# Computed mean nearest-neighbour distance, minimum direct gap and layer spacing for sheets that contain bromine

For 8 sheets that contain bromine, the mean nearest-neighbour distance, minimum direct gap and layer spacing were calculated with r2SCAN+D3(BJ) using the unnamed plane-wave code and are given below.

```
crystal         form  mean nearest-neighbour distance (Å)  minimum direct gap (eV)  layer spacing (Å)
TiPBr       3 layers                                 2.49                     0.47             6.0851
Ti4BrN4Cl3  2 layers                                 2.16                     0.70             7.9622
NbBr2O      2 layers                                 2.22                     1.30             6.7590
Nb2SeS3Br4  3 layers                                 2.43                     1.52             6.4870
IrBr3       2 layers                                 2.49                     1.97             6.0430
AuBr        3 layers                                 2.48                     1.98             6.2598
BiBrO       3 layers                                 2.61                     2.93             8.2546
CdBr2       3 layers                                 2.78                     3.65             6.3237
```

The minimum direct gap ranges from 0.47 eV for TiPBr to 3.65 eV for CdBr2. As a tendency, the mean nearest-neighbour distance is larger for the crystals with a larger minimum direct gap. Nb2SeS3Br4 and TiPBr run against this tendency. The minimum direct gap is 1.52 eV for Nb2SeS3Br4 and 0.47 eV for TiPBr, but the mean nearest-neighbour distance of Nb2SeS3Br4, 2.43 Å, is smaller than that of TiPBr, 2.49 Å.